The density, volume per atom and formation energy given here for 9 crystals that contain germanium were calculated, with LDA as the method and VASP 6.6.1 as the code. No calculation was needed for the mean atomic mass, which is given by the formula.

| crystal | structure | density (g/cm³) | mean atomic mass (u) | volume per atom (Å³) | formation energy (eV/atom) |
|---|---|---|---|---|---|
| W3Si5Ge | Cm | 10.455 | 85 | 13.49 | -0.351 |
| GeSnTe2 | Imma | 6.626 | 112 | 27.98 | -0.171 |
| Ge8Sn3C | Pm | 5.779 | 79 | 22.73 | 0.248 |
| ZrWGe | Ima2 | 11.473 | 116 | 16.77 | -0.249 |
| W2MoSi5Ge | Fmm2 | 9.284 | 75 | 13.45 | -0.411 |
| Lu2TiGeO6 | R3 | 7.653 | 57 | 12.29 | -3.321 |
| Tl3Ge | P6_3/mmc | 11.302 | 171 | 25.19 | 0.169 |
| LiGe3P3 | Pmc2_1 | 3.917 | 45 | 19.25 | -0.188 |
| ZrSiGe2O6 | P4/mmm | 5.253 | 36 | 11.40 | -2.210 |

As a rule, the volume per atom tends to be larger where the formation energy is higher. Against the tendency, the volume per atom of Ge8Sn3C is smaller than that of GeSnTe2 (22.73 Å³ against 27.98 Å³), even though Ge8Sn3C has the higher formation energy (0.248 eV/atom against -0.171 eV/atom).